Using UPET at the PET-OMAD-S level, we calculated the density, Young's modulus and Grüneisen parameter of 9 crystals that contain molybdenum. The results are tabulated below.

\begin{tabular}{lrrr}
\hline
crystal & density (g/cm³) & Young's modulus (GPa) & Grüneisen parameter at 300 K \\
\hline
BaSrMo2O8 (I-4) & 4.893 & 73 & 1.232 \\
CaMo2PbO8 (I-4) & 5.708 & 80 & 1.478 \\
VMoC2 (P-3m1) & 7.387 & 530 & 1.810 \\
ZrMoC2 (P-6m2) & 7.854 & 382 & 1.741 \\
VMo3 (Fm-3m) & 9.566 & 222 & 1.449 \\
HfMo2 (cubic Laves) & 11.684 & 130 & 1.247 \\
TaMo3 (Fm-3m) & 12.315 & 227 & 1.547 \\
WMo3 (Fm-3m) & 12.693 & 265 & 1.708 \\
WMo (Cmmm) & 14.961 & 283 & 1.728 \\
\hline
\end{tabular}

As a rule, though not in every case, the Grüneisen parameter is larger where the Young's modulus is higher. VMo3 and CaMo2PbO8 go against this tendency. VMo3 has the higher Young's modulus (222 GPa against 80 GPa), yet its Grüneisen parameter is smaller (1.449 against 1.478).